Calculated values of mean nearest-neighbour distance, surface energy, electron affinity and ionisation energy, films with (11-20) faces that contain antimony

The following 16 films with (11-20) faces that contain antimony were calculated with PBEsol in VASP. The table gives their mean nearest-neighbour distance, surface energy, electron affinity and ionisation energy.

| crystal | crystal structure | film | mean nearest-neighbour distance (Å) | surface energy (J/m²) | electron affinity (eV) | ionisation energy (eV) |
|---|---|---|---|---|---|---|
| Y2CoAgSb2(11-20) | R3m | 9.1 Å | 2.6491 | 1.2 | 3.48 | 3.610 |
| SrHfBiSb(11-20) | R3m | 8.5 Å | 2.9265 | 0.8 | 3.70 | 3.737 |
| Ca2SbBr(11-20) | P-6m2 | 10.6 Å | 3.0197 | 0.1 | 3.26 | 4.454 |
| Al3GaSb4(11-20) | R3m | 10.9 Å | 2.6512 | 0.6 | 4.35 | 4.771 |
| Ga2InSb3(11-20) | P3m1 | 4.4 Å | 2.6422 | 0.4 | 3.86 | 4.839 |
| AlInSbAs(11-20) | R3m | 3.9 Å | 2.5270 | 0.4 | 3.99 | 4.927 |
| In2SbAs(11-20) | R3m | 4.4 Å | 2.6471 | 0.4 | 3.71 | 4.961 |
| AlGa2InSb4(11-20) | P3m1 | 6.6 Å | 2.6669 | 0.5 | 4.51 | 4.963 |
| Al3Ga2Sb5(11-20) | R3m | 4.3 Å | 2.6166 | 0.5 | 3.78 | 5.020 |
| ZnAlSbTe(11-20) | R3m | 8.7 Å | 2.6182 | 0.5 | 3.88 | 5.040 |
| AlSb(11-20) | wurtzite | 6.5 Å | 2.6530 | 0.6 | 4.58 | 5.051 |
| GaInSbAs(11-20) | P3m1 | 6.5 Å | 2.5356 | 0.5 | 4.40 | 5.051 |
| In5SbP4(11-20) | R3m | 6.4 Å | 2.5615 | 0.6 | 4.62 | 5.077 |
| GaBSbAs(11-20) | R3m | 3.8 Å | 2.1561 | 0.7 | 4.08 | 5.150 |
| CaSb2O6(11-20) | P-31m | 10.5 Å | 2.0034 | 1.4 | 5.40 | 7.204 |
| PbSbAsO6(11-20) | P312 | 7.7 Å | 1.8998 | 0.9 | 4.73 | 7.233 |

- The largest and smallest values of mean nearest-neighbour distance are found for Ca2SbBr(11-20) (3.0197 Å) and PbSbAsO6(11-20) (1.8998 Å) respectively.
- Ranked by ionisation energy, the crystals largely fall in the reverse order in mean nearest-neighbour distance, but the match is not exact.
- AlSb(11-20) is an exception to this: its ionisation energy is higher than that of AlInSbAs(11-20) (5.051 eV against 4.927 eV), yet its mean nearest-neighbour distance is larger (2.6530 Å against 2.5270 Å).